For 7 crystals that contain selenium, the table shows c-axis lattice thermal conductivity at 300 K and volume per atom. These are results of r2SCAN calculations run in the unnamed code.

```
crystal      structure  c-axis lattice thermal conductivity at 300 K (W/(m K))  volume per atom (Å³)
Zn3CdSeS3         P3m1                                                       8                 21.74
ZnCu2GeSe4         I-4                                                       7                 21.77
Cu3SbSe4         I-42m                                                       4                 22.64
ZnCd4Te3Se2        R3m                                                       3                 31.26
MgCd4Te3Se2        R3m                                                       3                 32.24
Ga2Se3          I4_1md                                                       2                 28.16
CdAg2GeSe4       I-42m                                                       0                 26.45
```

A larger volume per atom tends to go with a lower c-axis lattice thermal conductivity at 300 K, though not in every case. Not every pair follows the tendency. MgCd4Te3Se2 has a larger volume per atom than CdAg2GeSe4 (32.24 Å³ and 26.45 Å³), but its c-axis lattice thermal conductivity at 300 K is higher (3 W/(m K) and 0 W/(m K)).